Crystals that contain bismuth: band gap and effective electron mass

This table gathers 7 crystals that contain bismuth and gives the band gap and effective electron mass of each, as PBE predicts them in FLEUR. Before these calculations, LDA relaxes the crystal structures.

| crystal | band gap (eV) | electron mass (mₑ) |
|---|---|---|
| Cs2TlBiF6 (Fm-3m) | 2.5 | 0.428 |
| Cs2AgBiF6 (Fm-3m) | 2.6 | 0.743 |
| Bi2Se3 (Pnma) | 0.9 | 0.266 |
| Rb2LiBiCl6 (P4/mmm) | 1.5 | 0.206 |
| Cs2RbBiF6 (Fm-3m) | 4.7 | 0.960 |
| AgBiF4 (R-3m) | 2.4 | 0.792 |
| Cs2InBiF6 (Fm-3m) | 1.5 | 0.374 |

The band gap ranges from 0.9 eV for Bi2Se3 up to 4.7 eV for Cs2RbBiF6. Where the band gap is larger, the effective electron mass tends to be larger too. With a band gap of 2.5 eV, Cs2TlBiF6 outranks AgBiF4 at 2.4 eV. Its effective electron mass, however, comes out smaller: 0.428 mₑ for Cs2TlBiF6 against 0.792 mₑ for AgBiF4.